Calculated density of states near the Fermi level, mean nearest-neighbour distance and density of crystals of space group R-3m

This table gives the density of states near the Fermi level, mean nearest-neighbour distance and density of 8 crystals of space group R-3m, as obtained from AM05 calculations carried out in SIESTA 5.4.2.

| crystal | DOS within 0.2 eV of the Fermi level (states/eV per atom) | mean nearest-neighbour distance (Å) | density (g/cm³) |
|---|---|---|---|
| ZrHf4N5 | 0.297 | 2.2444 | 12.64 |
| Nb2CN | 0.310 | 2.1890 | 8.10 |
| TiNb3N4 | 0.445 | 2.1618 | 7.75 |
| Zr2BC | 0.415 | 2.3587 | 6.32 |
| MgSn2As2 | 0.255 | 2.7929 | 5.65 |
| Li4Tl2CS | 0.267 | 2.5028 | 5.48 |
| Li3In2 | 0.206 | 2.8451 | 4.44 |
| Na6TeC | 0.361 | 2.7595 | 2.10 |

In most cases, a larger mean nearest-neighbour distance goes together with a lower density of states near the Fermi level. The trend does not hold for Zr2BC and Nb2CN. Although Zr2BC has the larger mean nearest-neighbour distance of the two (2.3587 Å against 2.1890 Å), its density of states near the Fermi level is higher than that of Nb2CN (0.415 states/eV per atom against 0.310 states/eV per atom). Nb2CN and TiNb3N4 have nearly the same mean nearest-neighbour distance (2.1890 Å and 2.1618 Å), but their density of states near the Fermi level differs clearly: 0.310 states/eV per atom for Nb2CN and 0.445 states/eV per atom for TiNb3N4.